### Density and volume per atom in crystals of space group Cmmm

Calculations with PET-OMat-S in UPET gave the density and volume per atom of 14 crystals of space group Cmmm. The table shows the results. The column for mean atomic mass does not come from the calculations. It is taken from the formula.

| crystal | mean atomic mass (u) | density (g/cm³) | volume per atom (Å³) |
|---|---|---|---|
| MgCdF4 | 35 | 4.29 | 13.714 |
| ScSbO4 | 38 | 5.21 | 12.263 |
| NbMoS4 | 53 | 4.49 | 19.525 |
| AgRu | 104 | 10.93 | 15.865 |
| MnFe2 | 56 | 8.22 | 11.226 |
| Zr2HfN3 | 67 | 9.32 | 11.970 |
| Sn4TeSe3 | 105 | 6.00 | 29.043 |
| Mo8N5 | 64 | 9.19 | 11.637 |
| YScAlN3 | 34 | 4.69 | 11.976 |
| MgW | 104 | 10.10 | 17.110 |
| HfGe3O8 | 44 | 6.90 | 10.519 |
| Hf2Mo2CN | 96 | 11.27 | 14.114 |
| BaCr3O4 | 45 | 4.47 | 16.588 |
| MgZnO2 | 30 | 3.92 | 12.870 |

- The density and the mean atomic mass tend to rise together. A higher density usually goes with a higher mean atomic mass.
- An exception is Zr2HfN3. Its density of 9.32 g/cm³ is higher than the 6.00 g/cm³ of Sn4TeSe3. Its mean atomic mass of 67 u is lower than the 105 u of Sn4TeSe3.
- The volume per atom of Sn4TeSe3 is 29.043 Å³, against 11.970 Å³ for Zr2HfN3. This explains why Sn4TeSe3 is the less dense of the two, even with its heavier atoms.